Results for films that contain ruthenium: mean nearest-neighbour distance, work function, surface energy and density of states near the Fermi level

For 8 films that contain ruthenium, the table gives the mean nearest-neighbour distance, work function, surface energy and density of states near the Fermi level. The values come from calculations with PBEsol, carried out in the unnamed plane-wave code.

| crystal | crystal structure | film | mean nearest-neighbour distance (Å) | work function (eV) | surface energy (J/m²) | DOS within 0.2 eV of the Fermi level (states/eV per atom) |
|---|---|---|---|---|---|---|
| PtRu3(100) | Imm2 | 8.1 Å | 2.58 | 4.851 | 3.349 | 1.45 |
| RuB2(100) | Pmmn | 10.0 Å | 1.90 | 5.085 | 2.930 | 0.28 |
| Ga4Ru3(001) | C2/m | 4.8 Å | 2.49 | 4.301 | 1.617 | 1.21 |
| Mg3RuC4(100) | Immm | 6.8 Å | 1.80 | 3.628 | 1.304 | 0.40 |
| TiTaAl2Ru4(11-20) | R-3m | 10.7 Å | 2.56 | 4.651 | 2.736 | 0.42 |
| IrRuSi2(110) | P4/mmm | 10.5 Å | 2.46 | 4.857 | 0.839 | 0.33 |
| VRu(110) | CsCl type | 8.4 Å | 2.50 | 4.752 | 2.594 | 1.07 |
| Al2CoRu(110) | P4/mmm | 8.2 Å | 2.46 | 4.864 | 2.487 | 0.95 |

- Of all crystals in the table, PtRu3(100) has the largest mean nearest-neighbour distance, at 2.58 Å. The smallest mean nearest-neighbour distance belongs to Mg3RuC4(100), at 1.80 Å.
- As a rule, a larger mean nearest-neighbour distance goes with a higher density of states near the Fermi level, though the rule need not hold for every pair.
- Compare TiTaAl2Ru4(11-20) with Ga4Ru3(001). The mean nearest-neighbour distance is 2.56 Å for TiTaAl2Ru4(11-20) and 2.49 Å for Ga4Ru3(001). The density of states near the Fermi level, however, is 0.42 states/eV per atom for TiTaAl2Ru4(11-20) and 1.21 states/eV per atom for Ga4Ru3(001), so it is lower for TiTaAl2Ru4(11-20).
- Similar mean nearest-neighbour distances need not mean similar densities of states near the Fermi level. For Ga4Ru3(001) and IrRuSi2(110) the mean nearest-neighbour distance is 2.49 Å and 2.46 Å, while the density of states near the Fermi level is 1.21 states/eV per atom and 0.33 states/eV per atom.